Calculations with SevenNet-l3i5 in SevenNet supply the elastic constant C13, minimum optical phonon frequency and bulk modulus of 11 crystals that contain ruthenium, and these values make up the table below.

```json
[
  {"crystal": "AlCuPtRu2 (I4mm)", "C13 (GPa)": 253.11, "min. optical phonon at Γ (cm⁻¹)": 100.24, "bulk modulus (GPa)": 286},
  {"crystal": "Al3NiRhRu (P4mm)", "C13 (GPa)": 159.63, "min. optical phonon at Γ (cm⁻¹)": 90.15, "bulk modulus (GPa)": 198},
  {"crystal": "Ru4GeSn3 (R3)", "C13 (GPa)": 87.17, "min. optical phonon at Γ (cm⁻¹)": 79.98, "bulk modulus (GPa)": 129},
  {"crystal": "CuPtIrRu (P4mm)", "C13 (GPa)": 152.84, "min. optical phonon at Γ (cm⁻¹)": 74.80, "bulk modulus (GPa)": 190},
  {"crystal": "AlAgPtRu2 (I4mm)", "C13 (GPa)": 158.79, "min. optical phonon at Γ (cm⁻¹)": 67.39, "bulk modulus (GPa)": 167},
  {"crystal": "CoNiPtRu3 (P4mm)", "C13 (GPa)": 197.81, "min. optical phonon at Γ (cm⁻¹)": 65.85, "bulk modulus (GPa)": 233},
  {"crystal": "La4FeRu3Si4 (I-42m)", "C13 (GPa)": 41.07, "min. optical phonon at Γ (cm⁻¹)": 55.78, "bulk modulus (GPa)": 66},
  {"crystal": "Al6CoNiRu (P3m1)", "C13 (GPa)": 90.54, "min. optical phonon at Γ (cm⁻¹)": 52.37, "bulk modulus (GPa)": 102},
  {"crystal": "GaRu3 (P6_3/mmc)", "C13 (GPa)": 224.26, "min. optical phonon at Γ (cm⁻¹)": 42.11, "bulk modulus (GPa)": 254},
  {"crystal": "Al2Co3Ru3 (P-6m2)", "C13 (GPa)": 147.52, "min. optical phonon at Γ (cm⁻¹)": 41.80, "bulk modulus (GPa)": 211},
  {"crystal": "TiRuCN (P4/mmm)", "C13 (GPa)": 170.75, "min. optical phonon at Γ (cm⁻¹)": -239.96, "bulk modulus (GPa)": 280}
]
```

No clear tendency links the minimum optical phonon frequency with the elastic constant C13 in this set of crystals. Of the crystals in the table, AlCuPtRu2 has the highest minimum optical phonon frequency, at 100.24 cm⁻¹, and TiRuCN the lowest, at -239.96 cm⁻¹. Observe that some frequencies in the table carry a negative sign. By convention these represent imaginary frequencies, and they show that the structure is not stable in this form.